## Crystals that contain iodine: calculated Poisson's ratio, Young's modulus, effective electron mass and elastic constant C44

We calculated the Poisson's ratio, Young's modulus, effective electron mass and elastic constant C44 of 12 crystals that contain iodine with PBEsol, using GPAW 26.7.0, and collect the results in the table below.

```
crystal             structure  Poisson's ratio  Young's modulus (GPa)  electron mass (mₑ)  C44 (GPa)
CsGeI2F                P4/mmm            0.273                  39.37               0.105      14.58
Ag2PbAsI                 P3m1            0.349                  36.90               0.116      13.32
CsGeI3                    R3m            0.263                  22.63               0.121       7.92
TlPbI3       cubic perovskite            0.351                  16.26               0.134       1.62
CuI               zinc blende            0.353                  42.65               0.143      22.71
MgZnAsI                  P3m1            0.351                  25.26               0.158       5.98
Cs2CdPbI6               Fm-3m            0.328                  20.59               0.202       5.18
Cs2Mg2I3Br3             P-6m2            0.373                   9.69               0.284       0.37
K2AgI3                  P-3m1            0.385                  13.75               0.284      11.24
CsCuICl                P4/mmm            0.332                  15.35               0.307       2.80
KTlI2                   P-3m1            0.329                  15.34               0.347      11.21
CsBaI3       cubic perovskite            0.337                  12.47               0.370       1.49
```

A higher Young's modulus is, for most of the crystals, accompanied by a smaller effective electron mass. Comparing KTlI2 and Cs2Mg2I3Br3 shows a deviation from this behaviour, since KTlI2 combines a higher Young's modulus (15.34 GPa against 9.69 GPa) with an effective electron mass that is larger (0.347 mₑ against 0.284 mₑ). A similar inversion also appears for CuI relative to Ag2PbAsI: its Young's modulus is higher (42.65 GPa against 36.90 GPa), while its effective electron mass of 0.143 mₑ is larger than the value of 0.116 mₑ obtained for Ag2PbAsI. The largest effective electron mass in the table belongs to CsBaI3 (0.370 mₑ) and the smallest effective electron mass to CsGeI2F (0.105 mₑ). A mean effective electron mass of 0.151 mₑ is found for the 3 crystals that contain lead, and one of 0.235 mₑ for all others.